# Calculated maximum shift of a host atom and outward shift of the neighbours of point defects in crystals that contain carbon

This table gives maximum shift of a host atom and outward shift of the neighbours for 10 point defects in crystals that contain carbon. None of these values are measured. They come from r2SCAN calculations carried out in the unnamed code.

```
crystal  crystal structure                                                                                      defect  max. shift of a host atom (Å)  mean outward shift of neighbours (Å)
Zr3HfC4              Pm-3m                                                         Zr-on-Hf antisite, cell of 32 atoms                           0.01                                 0.014
Ta6C2N                P312                                                   C vacancy (site 1 of 2), cell of 26 atoms                           0.03                                −0.007
HfWCN                 P3m1                                                                 N vacancy, cell of 35 atoms                           0.03                                 0.028
Ta2NbC3              P-3m1                                                  C vacancy (next to 6 Ta), cell of 23 atoms                           0.04                                 0.021
TaNbCN                Pmm2                                                                 N vacancy, cell of 31 atoms                           0.04                                 0.034
Nb4C3                 R-3m                                                   C vacancy (site 2 of 2), cell of 27 atoms                           0.05                                 0.037
Zr5C3N2               R-3m                                                                 N vacancy, cell of 39 atoms                           0.05                                 0.051
HfNbCN                 R3m                                                                 N vacancy, cell of 27 atoms                           0.08                                 0.057
Y2CS                  R-3m                                                                 C vacancy, cell of 27 atoms                           0.14                                 0.138
Si3SnC4               P3m1  Si-on-C antisite (site 3 of 4), −1.5% biaxial strain in the (0001) plane, cell of 32 atoms                           0.28                                 0.214
```

- The maximum shift of a host atom and the outward shift of the neighbours tend to go together in this table: a larger maximum shift of a host atom usually comes with a larger outward shift of the neighbours.
- Compare the C vacancy in Ta6C2N with the Zr-on-Hf antisite in Zr3HfC4. Although the C vacancy in Ta6C2N has the larger maximum shift of a host atom (0.03 Å versus 0.01 Å), its outward shift of the neighbours of −0.007 Å is smaller than the 0.014 Å of the Zr-on-Hf antisite in Zr3HfC4.
- The Si-on-C antisite in Si3SnC4 has the largest maximum shift of a host atom in the table (0.28 Å), and the Zr-on-Hf antisite in Zr3HfC4 the smallest (0.01 Å).